Below are 8 magnesium-doped crystals that contain germanium with their substitution energy and distance to the site's neighbours. All values were calculated with PBE using GPAW 26.7.0.

| crystal | crystal structure | defect | substitution energy (eV) | mean distance to neighbours (Å) |
|---|---|---|---|---|
| ZnCu2GeSe4 | I-42m | Mg-doped, cell of 32 atoms | -1.349 | 2.57 |
| In2Ge2O7 | Fd-3m | Mg-doped, cell of 44 atoms | -0.871 | 2.08 |
| Si4Ge3C | P-43m | Mg-doped, cell of 32 atoms | 0.148 | 2.15 |
| Li4SiGeS6 | Cm | Mg-doped, cell of 36 atoms | 0.484 | 2.49 |
| Si4Ge3Sn | R3m | Mg-doped, cell of 32 atoms | 0.727 | 2.58 |
| SiGe | Cm | Mg-doped, cell of 24 atoms | 1.605 | 2.60 |
| Si3Ge2 | C2/m | Mg-doped, cell of 30 atoms | 1.905 | 2.58 |
| Si4Ge | Cm | Mg-doped, cell of 30 atoms | 2.027 | 2.59 |

The distance to the site's neighbours of Mg-doped SiGe is the largest in the table, at 2.60 Å, and that of Mg-doped In2Ge2O7 the smallest, at 2.08 Å. The substitution energy and the distance to the site's neighbours broadly move together: crystals with a higher substitution energy generally have a larger distance to the site's neighbours. Mg-doped Si4Ge3C and Mg-doped ZnCu2GeSe4 run against this: Mg-doped Si4Ge3C has the higher substitution energy (0.148 eV against -1.349 eV), yet its distance to the site's neighbours is smaller, 2.15 Å against 2.57 Å.

Energies are given for neutral defects, taking the pure elements as the source and sink of atoms.